Crystals that contain hafnium: longitudinal speed of sound and density

Here we collect calculated longitudinal speed of sound and density for 15 crystals that contain hafnium. The calculations used PET-OMAD-S and were run in UPET. The mean atomic mass is included for reference. It is fixed by the formula, not computed.

```
crystal	longitudinal speed of sound (km/s)	density (g/cm³)	mean atomic mass (u)
Li2HfF6 (P-31m)	4.602	5.175	34
Mg2HfB6 (R-3m)	8.350	5.615	32
HfTi2SiC4 (P3m1)	6.194	5.652	44
HfTi2V3N6 (C2/m)	7.837	7.659	43
ZrHfGe2 (P4/mmm)	4.629	8.819	104
HfSnSe (P4/nmm)	4.175	9.883	125
ZrHf2TiN4 (Cmmm)	6.482	10.439	69
ScHf2N3 (Immm)	6.492	10.919	74
ZrHf2MoN4 (P-6m2)	6.240	10.953	75
HfWO4 (P2_1)	5.944	10.972	71
Hf2TiCN2 (Imm2)	6.421	11.190	74
BaHfPt2 (Amm2)	2.724	11.685	176
HfWSiC (Pmmm)	5.098	11.883	101
Hf3CN2 (P2_1/m)	5.888	13.659	96
Hf2TaC2N (P-3m1)	5.956	13.867	96
```

Looking at the longitudinal speed of sound column, the largest value is 8.350 km/s for Mg2HfB6 and the smallest is 2.724 km/s for BaHfPt2. The longitudinal speed of sound and the mean atomic mass tend to move in opposite directions here: a higher longitudinal speed of sound usually comes with a lower mean atomic mass. ZrHf2MoN4 and Li2HfF6 go against this trend. ZrHf2MoN4 has the higher longitudinal speed of sound of the two (6.240 km/s against 4.602 km/s), yet its mean atomic mass (75 u) is higher than that of Li2HfF6 (34 u). The mean longitudinal speed of sound is 6.734 km/s for the 4 crystals that contain titanium and 5.463 km/s for all others.